Calculated values: change in volume per atom and distance to the site's neighbours of rhenium-doped crystals

This table covers 12 rhenium-doped crystals. For each it gives change in volume per atom and distance to the site's neighbours, as calculated with PBEsol using VASP.

```
crystal	crystal structure	defect	change in volume (%)	mean distance to neighbours (Å)
WMoSi2Ge2	P4mm	Re-doped, cell of 24 atoms	-0.35	2.660
WSi2	I4/mmm	Re-doped, cell of 27 atoms	-0.33	2.611
Ir3W	P6_3/mmc	Re-doped, cell of 24 atoms	-0.22	2.719
MoSiGe	I4mm	Re-doped, cell of 27 atoms	-0.21	2.655
HfMo2	cubic Laves	Re-doped, cell of 24 atoms	-0.15	2.647
WMo2Si6	C222	Re-doped, cell of 36 atoms	-0.13	2.613
ZnS	P6_3mc	Re-doped, cell of 36 atoms	-0.08	2.291
TiN	rock salt	Re-doped, cell of 32 atoms	0.28	2.139
SrCaOsH6	F-43m	Re-doped, cell of 36 atoms	0.90	1.778
Li2NbBiO6	R3	Re-doped, cell of 40 atoms	1.43	1.914
CrSi2	P6_222	Re-doped, cell of 27 atoms	1.56	2.552
Cu2ZnSnS4	I-4	Re-doped, cell of 32 atoms	2.54	2.228
```

- A larger distance to the site's neighbours goes with a smaller change in volume per atom in most cases here.
- This does not hold for Re-doped CrSi2 and Re-doped TiN. Re-doped CrSi2 has the larger distance to the site's neighbours of the two, 2.552 Å against 2.139 Å. Its change in volume per atom of 1.56 % is larger than the 0.28 % of Re-doped TiN.
- The 4 crystals that contain tungsten have a mean change in volume per atom of −0.26 %. The rest average 0.78 %.
- Re-doped Cu2ZnSnS4 has the largest change in volume per atom in the table, 2.54 %. Re-doped WMoSi2Ge2 has the smallest change in volume per atom, −0.35 %.